### Maximum shift of a host atom, outward shift of the neighbours and density of states near the Fermi level for a set of point defects in crystals that contain tungsten

Using GFN1-xTB in tblite 0.8.0, we obtain the maximum shift of a host atom, outward shift of the neighbours and density of states near the Fermi level of 11 point defects in crystals that contain tungsten. The table below lists the results.

\begin{tabular}{lrrrrr}
\hline
crystal & crystal structure & defect & max. shift of a host atom (Å) & mean outward shift of neighbours (Å) & DOS within 0.4 eV of the Fermi level (states/eV per atom) \\
\hline
NbW3SeS7 & Pm & S vacancy (site 1 of 7), cell of 23 atoms & 0.3 & -0.208 & 0.22 \\
TaWMo2Se8 & P3m1 & Se vacancy (site 8 of 8), cell of 35 atoms & 0.3 & -0.201 & 0.32 \\
TaW3SeS7 & P3m1 & S vacancy (site 2 of 7), cell of 35 atoms & 0.1 & -0.110 & 0.26 \\
TaWMo2S8 & Imm2 & S vacancy (site 2 of 4), cell of 23 atoms & 0.1 & -0.101 & 0.35 \\
NbWSe2S2 & – & Se vacancy (next to 2 Nb and 1 W), sheet, cell of 35 atoms & 0.3 & -0.100 & 0.51 \\
NbW2Se3S3 & – & Se vacancy (next to 3 W), sheet, cell of 26 atoms & 0.2 & -0.098 & 0.42 \\
NbW2MoS8 & P-6m2 & W vacancy, cell of 35 atoms & 0.3 & -0.027 & 0.30 \\
NbWS4 & – & W-on-Nb antisite, sheet, cell of 36 atoms & 0.1 & -0.020 & 0.51 \\
NbWMo2S8 & Pmm2 & Nb-on-Mo antisite (site 1 of 2), cell of 24 atoms & 0.1 & -0.016 & 0.48 \\
NbW3S8 & Pmm2 & Nb-on-W antisite (site 3 of 3), cell of 24 atoms & 0.1 & 0.015 & 0.48 \\
NbW2S6 & – & S-on-W antisite (site 1 of 2), sheet, cell of 27 atoms & 0.1 & 0.037 & 0.50 \\
\hline
\end{tabular}

Although the S vacancy in TaWMo2S8 and the Se vacancy in NbWSe2S2 share almost the same outward shift of the neighbours (-0.101 Å and -0.100 Å), their density of states near the Fermi level is clearly different, 0.35 states/eV per atom and 0.51 states/eV per atom. The table shows a general tendency for the density of states near the Fermi level to increase along with the outward shift of the neighbours, although not in every case.

The tendency does not hold for the Nb-on-Mo antisite in NbWMo2S8 and the Se vacancy in NbWSe2S2. With -0.016 Å against -0.100 Å, the Nb-on-Mo antisite in NbWMo2S8 has the larger outward shift of the neighbours, yet its density of states near the Fermi level is lower: 0.48 states/eV per atom against 0.51 states/eV per atom. Another exception appears with the W vacancy in NbW2MoS8 and the S vacancy in TaWMo2S8. The outward shift of the neighbours of the W vacancy in NbW2MoS8 is larger, -0.027 Å compared with -0.101 Å for the S vacancy in TaWMo2S8, but its density of states near the Fermi level (0.30 states/eV per atom) is lower than that of the S vacancy in TaWMo2S8 (0.35 states/eV per atom). Splitting the table, we find a mean density of states near the Fermi level of 0.43 states/eV per atom for the 8 crystals that contain niobium and of 0.31 states/eV per atom for the rest.